This table holds the surface energy and mean nearest-neighbour distance of 10 films with (11-20) faces. The numbers come from MEAM calculations run in LAMMPS 22 Jul 2025.

| crystal | crystal structure | film | surface energy (J/m²) | mean nearest-neighbour distance (Å) |
|---|---|---|---|---|
| Al(11-20) | hcp | 11.4 Å | 0.9 | 2.725 |
| Ni2Cu(11-20) | CdI2 type | 5.0 Å | 1.8 | 2.425 |
| Ni2Pd(11-20) | CdI2 type | 3.9 Å | 1.7 | 2.453 |
| CoPt(11-20) | R-3m | 4.1 Å | 2.2 | 2.523 |
| NiPt(11-20) | R-3m | 4.0 Å | 2.0 | 2.492 |
| Si3C(11-20) | P3m1 | 8.5 Å | 1.8 | 2.072 |
| Rh(11-20) | hcp | 8.2 Å | 2.9 | 2.666 |
| CoPd(11-20) | R-3m | 9.2 Å | 2.0 | 2.568 |
| CuPt(11-20) | R-3m | 8.1 Å | 2.0 | 2.553 |
| TiAl(11-20) | WC type | 5.7 Å | 1.8 | 2.744 |

Rh(11-20) has the highest surface energy in the table, with 2.9 J/m². Al(11-20) has the lowest surface energy, with 0.9 J/m². The surface energy does not tell you much about the mean nearest-neighbour distance here. We see no clear trend.